Calculated volume per atom and formation energy across crystals that contain caesium

We calculated the volume per atom and formation energy of 13 crystals that contain caesium. The method was PET-MAD-S 1.6, and the program was UPET. The results fill the table below. The mean atomic mass is simply worked out from the chemical formula, not from the calculations.

\begin{tabular}{lrrr}
\hline
crystal & volume per atom (Å³) & mean atomic mass (u) & formation energy (eV/atom) \\
\hline
CsAlF4 (I-4m2) & 19.18 & 39 & -3.5519 \\
CsN3 (I4/mcm) & 34.91 & 44 & 1.0008 \\
CsScCl4 (P4\_2/nmc) & 38.43 & 53 & -2.3387 \\
Cs2AgPCl6 (Fm-3m) & 27.31 & 62 & -1.3496 \\
Cs3RbF4 (Cmmm) & 26.00 & 70 & -2.8769 \\
Cs2NF (Imm2) & 26.88 & 75 & -0.4166 \\
Cs2HgBiF6 (Fm-3m) & 22.40 & 79 & -2.4302 \\
Cs2AgBiCl6 (Fm-3m) & 31.66 & 80 & -1.5972 \\
Cs2Cd2Br3Cl3 (R-3m) & 31.41 & 84 & -1.6883 \\
CsSnBr3 (cubic perovskite) & 39.51 & 98 & -1.4787 \\
CsScI4 (Cmmm) & 49.97 & 114 & -1.6434 \\
CsPbIBr2 (Pmn2\_1) & 41.24 & 125 & -1.5283 \\
CsBiTeSe (Pmm2) & 50.64 & 137 & -0.6020 \\
\hline
\end{tabular}

CsBiTeSe has the largest volume per atom in the table, at 50.64 Å³. CsAlF4 has the smallest, at 19.18 Å³. The volume per atom and the mean atomic mass tend to rise together. Where the volume per atom is larger, the mean atomic mass is usually higher too. Not every crystal fits. CsN3 has a larger volume per atom than Cs2HgBiF6, 34.91 Å³ against 22.40 Å³. Yet its mean atomic mass is lower, 44 u against 79 u. Split the table in two. The 4 crystals that contain fluorine average 23.61 Å³ in volume per atom, the rest 38.34 Å³.